The table below lists the elastic constant C33 and effective electron mass of 11 crystals of space group I-4m2, which we calculate with r2SCAN in the unnamed code.

| crystal | C33 (GPa) | electron mass (mₑ) |
|---|---|---|
| In3AsP2 | 92.80 | 0.05 |
| ZnCd2Se2S | 76.51 | 0.12 |
| MgCd2Se2S | 64.83 | 0.17 |
| Si2Ge3Sn | 126.29 | 0.22 |
| Li2LuInO4 | 75.03 | 0.39 |
| Li2ScInO4 | 94.20 | 0.43 |
| HfSi2SnO8 | 480.30 | 0.45 |
| ZrGeO4 | 271.42 | 0.59 |
| LuNbGe2O8 | 458.40 | 2.13 |
| ZrHfSi2O8 | 490.50 | 2.17 |
| LuNbSiGeO8 | 447.48 | 2.58 |

LuNbSiGeO8 has the largest effective electron mass in the table, 2.58 mₑ, and In3AsP2 has the smallest, 0.05 mₑ. The elastic constant C33 and the effective electron mass largely go together: a higher elastic constant C33 usually comes with a larger effective electron mass. An exception is In3AsP2: its elastic constant C33 of 92.80 GPa is higher than that of MgCd2Se2S (64.83 GPa), while its effective electron mass of 0.05 mₑ is smaller than that of MgCd2Se2S (0.17 mₑ). HfSi2SnO8 and LuNbSiGeO8 form a further exception: HfSi2SnO8 has the higher elastic constant C33 (480.30 GPa against 447.48 GPa), yet its effective electron mass of 0.45 mₑ is smaller than the 2.58 mₑ of LuNbSiGeO8. For the crystals that contain lutetium, 3 in number, the mean effective electron mass is 1.70 mₑ, while the remaining crystals average 0.53 mₑ.